**Calculated mean nearest-neighbour distance and surface energy of films that contain nickel**

Using LAMMPS and MEAM, we calculated the mean nearest-neighbour distance and surface energy for 7 films that contain nickel, and the table shows the results.

\begin{tabular}{lrrrr}
\hline
crystal & crystal structure & film & mean nearest-neighbour distance (Å) & surface energy (J/m²) \\
\hline
NiCu(11-20) & R-3m & 6.3 Å & 2.4532 & 1.66 \\
Ni2Pd(101) & I4/mmm & 7.7 Å & 2.4891 & 1.81 \\
Al3CoNi2(100) & Cmmm & 4.0 Å & 2.4481 & 1.45 \\
AlNi(110) & CsCl type & 4.1 Å & 2.4918 & 1.65 \\
FeNi(110) & P4/mmm & 7.0 Å & 2.4502 & 2.09 \\
Ni3Pd(100) & Pmmn & 4.2 Å & 2.4972 & 1.48 \\
Ni3Pt(111) & Cu3Au type & 8.3 Å & 2.5277 & 1.61 \\
\hline
\end{tabular}

No crystal in the table exceeds the mean nearest-neighbour distance of Ni3Pt(111), at 2.5277 Å, and none falls below that of Al3CoNi2(100), at 2.4481 Å. In this set, the mean nearest-neighbour distance does not follow the surface energy in any obvious way.